**Calculated elastic constant C13, estimated Vickers hardness, bulk modulus and Debye temperature of crystals of three elements**

This table contains calculated values of elastic constant C13, estimated Vickers hardness, bulk modulus and Debye temperature for 7 crystals of three elements. All calculations were done in SevenNet using SevenNet-l3i5.

```
crystal,structure,C13 (GPa),estimated Vickers hardness (GPa),bulk modulus (GPa),elastic Debye temperature (K)
Al6As5P,P3m1,39.1,4.93,68.49,361.3
AlIn3N4,P3m1,86.8,8.72,139.03,420.8
Ga6As5P,P3m1,35.6,4.68,62.17,292.3
In2SbP,P-4m2,34.4,3.06,44.35,210.9
Al2SbAs,P-4m2,47.7,3.43,58.38,270.6
SiSnC2,P6_3mc,65.0,13.70,154.37,575.2
Si3Sn4C,P3m1,35.8,3.76,56.54,261.0
```

For most crystals in the table, a higher Debye temperature corresponds to a higher elastic constant C13. Al6As5P has a higher Debye temperature than Al2SbAs (361.3 K against 270.6 K), but its elastic constant C13 is lower (39.1 GPa against 47.7 GPa).